For 14 crystals that contain oxygen, the table lists mean nearest-neighbour distance and net spin moment per atom. These are calculated values, obtained with PBE in GPAW. Unlike the other values, the mean atomic mass does not depend on the calculations, only on the formula.

```json
[
  {"crystal": "CeVO4", "structure": "I4_1/amd", "mean nearest-neighbour distance (Å)": 1.851, "mean atomic mass (u)": 43, "net moment per atom (μB)": 0.17},
  {"crystal": "NbV2MoO8", "structure": "Pmmm", "mean nearest-neighbour distance (Å)": 1.978, "mean atomic mass (u)": 35, "net moment per atom (μB)": 0.33},
  {"crystal": "CaNiO2", "structure": "R-3m", "mean nearest-neighbour distance (Å)": 2.211, "mean atomic mass (u)": 33, "net moment per atom (μB)": 0.50},
  {"crystal": "KTiSO", "structure": "Pmm2", "mean nearest-neighbour distance (Å)": 2.235, "mean atomic mass (u)": 34, "net moment per atom (μB)": 0.25},
  {"crystal": "Ba3CaMn4O12", "structure": "P-3m1", "mean nearest-neighbour distance (Å)": 2.108, "mean atomic mass (u)": 43, "net moment per atom (μB)": 0.60},
  {"crystal": "Ba2CoMoO6", "structure": "Fm-3m", "mean nearest-neighbour distance (Å)": 2.150, "mean atomic mass (u)": 53, "net moment per atom (μB)": 0.30},
  {"crystal": "BaRuO3", "structure": "cubic perovskite", "mean nearest-neighbour distance (Å)": 2.190, "mean atomic mass (u)": 57, "net moment per atom (μB)": 0.38},
  {"crystal": "CaCo2O4", "structure": "C2/c", "mean nearest-neighbour distance (Å)": 1.906, "mean atomic mass (u)": 32, "net moment per atom (μB)": 0.00},
  {"crystal": "Y3TiO6", "structure": "R3", "mean nearest-neighbour distance (Å)": 2.135, "mean atomic mass (u)": 41, "net moment per atom (μB)": 0.10},
  {"crystal": "TiV2WO8", "structure": "Pm", "mean nearest-neighbour distance (Å)": 1.918, "mean atomic mass (u)": 38, "net moment per atom (μB)": 0.28},
  {"crystal": "SrMnFeSbO6", "structure": "R3", "mean nearest-neighbour distance (Å)": 2.035, "mean atomic mass (u)": 42, "net moment per atom (μB)": 0.80},
  {"crystal": "VCrO4", "structure": "P-42_1m", "mean nearest-neighbour distance (Å)": 1.889, "mean atomic mass (u)": 28, "net moment per atom (μB)": 0.50},
  {"crystal": "NiO", "structure": "R-3m", "mean nearest-neighbour distance (Å)": 2.096, "mean atomic mass (u)": 37, "net moment per atom (μB)": 0.00},
  {"crystal": "SrCeNiO4", "structure": "I4mm", "mean nearest-neighbour distance (Å)": 2.062, "mean atomic mass (u)": 50, "net moment per atom (μB)": 0.14}
]
```

The mean nearest-neighbour distance ranges from 1.851 Å for CeVO4 up to 2.235 Å for KTiSO. I can't see any clear relation between mean atomic mass and mean nearest-neighbour distance in this table.